### Table of formation energy, volume per atom and density for crystals that contain copper

For 10 crystals that contain copper the formation energy, volume per atom and density were computed with MACE-MPA-0, using MACE 0.3.16, and the results are listed below.

```
crystal,structure,formation energy (eV/atom),volume per atom (Å³),density (g/cm³)
Cu4Hg2GePbSe2S6,Cm,-0.23,22.517,5.9
RbKInCuCl6,F-43m,-1.43,26.664,3.2
Mn3Cu2AuSn2,Pm,0.06,15.885,9.5
CoNi2Cu3,P3m1,0.03,11.405,8.9
CuSnO2,Pm,-0.99,13.692,6.5
Cu3AsSe2S2,Cmm2,-0.17,20.388,5.0
CuSnSb2,Heusler,0.32,23.853,7.4
CuBiO2,P3m1,-0.75,16.419,7.7
CuPd3Sn4,P-3m1,-0.39,20.483,8.7
Cu2Pt,Immm,-0.13,13.331,13.4
```

Cu2Pt has the highest density, at 13.4 g/cm³, while RbKInCuCl6 has the lowest, at 3.2 g/cm³. The density and the volume per atom broadly run in opposite directions here. A higher density usually means a smaller volume per atom, though not in every case.

An example that does not fit is CuSnSb2 against Cu3AsSe2S2: 7.4 g/cm³ against 5.0 g/cm³ in density, but 23.853 Å³ against 20.388 Å³ in volume per atom, so the volume per atom of CuSnSb2 is larger. The mean atomic mass explains why CuSnSb2 is denser than Cu3AsSe2S2 despite its larger volume per atom. Its atoms weigh 106.44 u on average, compared with 60.95 u for Cu3AsSe2S2, and that difference outweighs the difference in volume.